# Calculated lattice parameter a, effective electron mass and transverse speed of sound for crystals of space group Imm2 that contain arsenic

Here you will find 8 crystals of space group Imm2 that contain arsenic together with their lattice parameter a, effective electron mass and transverse speed of sound. Every value comes from a PBEsol calculation run in GPAW 26.7.0.

<table>
<tr><th>crystal</th><th>a (Å)</th><th>electron mass (mₑ)</th><th>transverse speed of sound (km/s)</th></tr>
<tr><td>Al5Sb2As3</td><td>4.154</td><td>0.327</td><td>2.951</td></tr>
<tr><td>Al5SbAs4</td><td>4.088</td><td>0.318</td><td>3.098</td></tr>
<tr><td>AlB2As3</td><td>3.547</td><td>0.332</td><td>4.085</td></tr>
<tr><td>Al3SbAs2</td><td>4.132</td><td>0.322</td><td>2.998</td></tr>
<tr><td>Al2InAsP2</td><td>4.004</td><td>0.331</td><td>3.220</td></tr>
<tr><td>AlIn2As2P</td><td>4.142</td><td>0.050</td><td>2.584</td></tr>
<tr><td>AlGa2SbAs2</td><td>4.131</td><td>0.040</td><td>2.727</td></tr>
<tr><td>Al2InAs3</td><td>4.108</td><td>0.073</td><td>2.799</td></tr>
</table>

- If you sort by transverse speed of sound, AlB2As3 comes out on top with 4.085 km/s, while AlIn2As2P sits at the bottom with 2.584 km/s.
- On the whole, transverse speed of sound and effective electron mass rise together here: a higher transverse speed of sound usually comes with a larger effective electron mass.
- One exception is Al5SbAs4. Its transverse speed of sound is higher than that of Al5Sb2As3 (3.098 km/s against 2.951 km/s), yet its effective electron mass is smaller (0.318 mₑ against 0.327 mₑ).